Calculated shear modulus, minimum optical phonon frequency and elastic constant C13 of crystals of four elements

For 14 crystals of four elements, the shear modulus, minimum optical phonon frequency and elastic constant C13 were calculated with MACE-MPA-0 using MACE, and the results are given in the following table.

| crystal | structure | shear modulus (GPa) | min. optical phonon at Γ (cm⁻¹) | C13 (GPa) |
|---|---|---|---|---|
| HfCrCN | P4/mmm | 158 | 160.99 | 72.1 |
| Ti4Al2PC | P-3m1 | 72 | 96.23 | 101.9 |
| NbAlCO | P3m1 | 29 | 81.46 | 135.4 |
| GdV2BiO8 | I-4m2 | 35 | 75.23 | 78.0 |
| Ba3Zr2HfO9 | P4/mmm | 89 | 65.02 | 83.6 |
| Nb6WC2N5 | P3m1 | 119 | 48.28 | 207.7 |
| MgZnCdTe3 | P3m1 | 14 | 30.62 | 22.9 |
| Mg2Zn2HgO5 | R3m | 33 | 23.63 | 70.0 |
| MgCu2SiSe4 | P-3m1 | 12 | 15.60 | 37.2 |
| Sc2AlInN4 | I4/mmm | 130 | -167.10 | 135.0 |
| HfAl2SnO6 | P4/mmm | 114 | -177.37 | 123.5 |
| ZrHgSeO2 | P4/mmm | 43 | -184.44 | 26.6 |
| CsNaNb2O6 | P4/mmm | 94 | -269.07 | 78.5 |
| K2TaVO6 | P4/mmm | 114 | -453.33 | 80.7 |

The values did not reveal any clear connection between the minimum optical phonon frequency and the elastic constant C13. No crystal in the table exceeded HfCrCN in minimum optical phonon frequency (160.99 cm⁻¹), and none fell below K2TaVO6 (-453.33 cm⁻¹).

A negative number in this table denoted an imaginary phonon frequency. Its presence indicated that the crystal was not stable in the structure considered.